The change in volume per atom and distance to the site's neighbours in the following table are calculated values. They were obtained with PBEsol in VASP 6.6.1 for 9 point defects in crystals that contain selenium.

```
crystal,crystal structure,defect,change in volume (%),mean distance to neighbours (Å)
Bi3SbTe4Se2,Cm,12.5% As,-3.0,2.848
Cd2SeS,P3m1,"Zn-doped, cell of 36 atoms",-1.3,2.401
Cu2SeBr,R3m,"Cl-doped, cell of 28 atoms",-1.0,2.357
Cr2CdSe4,spinel,"In-doped, cell of 28 atoms",0.5,2.628
ZnSe,wurtzite,"Sb-doped, +2% biaxial strain in the (0001) plane, cell of 36 atoms",0.8,2.564
Mg3CdTe3Se,Pmm2,"In-doped, cell of 32 atoms",1.4,2.883
CdSe2,Pa-3,"I-doped, cell of 24 atoms",2.2,2.927
Cd2TeSe,R3m,"Br-doped, cell of 28 atoms",2.2,2.923
Na2Ag2TeSe,P4mm,"Br-doped, cell of 24 atoms",6.2,3.306
```

With 6.2 %, the change in volume per atom of Br-doped Na2Ag2TeSe is the largest in this table. The change in volume per atom of Bi3SbTe4Se2 with 12.5% As, -3.0 %, is the smallest. If you compare the distance to the site's neighbours and the change in volume per atom column, you will see that a larger distance to the site's neighbours mostly goes with a larger change in volume per atom. Not every pair fits. Take Bi3SbTe4Se2 with 12.5% As (distance to the site's neighbours 2.848 Å, change in volume per atom -3.0 %) and Cl-doped Cu2SeBr (distance to the site's neighbours 2.357 Å, change in volume per atom -1.0 %): Bi3SbTe4Se2 with 12.5% As has the larger distance to the site's neighbours, yet its change in volume per atom is smaller. The distance to the site's neighbours is practically the same for Bi3SbTe4Se2 with 12.5% As (2.848 Å) and for In-doped Mg3CdTe3Se (2.883 Å). Even so, the change in volume per atom of Bi3SbTe4Se2 with 12.5% As is -3.0 % and that of In-doped Mg3CdTe3Se is 1.4 %.